For 11 arsenic vacancies in crystals that contain arsenic, we calculated the defect formation energy, outward shift of the neighbours and maximum shift of a host atom with PET-OMat-S, using UPET, and gathered the results in the table.

```
crystal      crystal structure                                      defect  defect formation energy (eV)  mean outward shift of neighbours (Å)  max. shift of a host atom (Å)
Al6Sb2As3P                  Cm  As vacancy (site 2 of 3), cell of 35 atoms                           3.8                                  -0.2                            0.5
Al4As3P                   Amm2  As vacancy (site 2 of 2), cell of 31 atoms                           3.6                                  -0.2                            0.5
Al3In2As5                   C2  As vacancy (site 3 of 3), cell of 39 atoms                           3.1                                  -0.1                            0.8
Al2Ga4SbAs5               P3m1  As vacancy (site 1 of 5), cell of 35 atoms                           3.0                                  -0.2                            0.2
Ga3SbAsP                  P3m1                As vacancy, cell of 23 atoms                           2.7                                  -0.1                            0.5
Ga3AsP2                  P-4m2                As vacancy, cell of 23 atoms                           2.7                                  -0.2                            0.6
BaZnAsF                 P4/nmm                As vacancy, cell of 31 atoms                           2.2                                  -0.2                            0.2
In2AsP                     R3m  As vacancy (site 2 of 2), cell of 31 atoms                           2.1                                  -0.2                            0.4
BaSrIn4As4               P-3m1  As vacancy (site 2 of 2), cell of 29 atoms                           2.1                                  -0.3                            0.3
Cu2As                   P4/nmm                As vacancy, cell of 23 atoms                           1.3                                   0.0                            0.1
Ni2AsP                    C2/m                As vacancy, cell of 31 atoms                           0.8                                   0.1                            0.2
```

Of all the crystals here, the As vacancy in Al3In2As5 has the largest maximum shift of a host atom (0.8 Å) and the As vacancy in Cu2As the smallest (0.1 Å). Look down the table and a trend appears: crystals whose maximum shift of a host atom is larger usually have a defect formation energy that is higher. The trend does not hold for the As vacancy in In2AsP and the As vacancy in Al2Ga4SbAs5. With 0.4 Å against 0.2 Å, the As vacancy in In2AsP is the one whose maximum shift of a host atom is larger, but its defect formation energy is lower (2.1 eV against 3.0 eV).

Defect energies here describe neutral defects, where atoms are exchanged with the pure elements.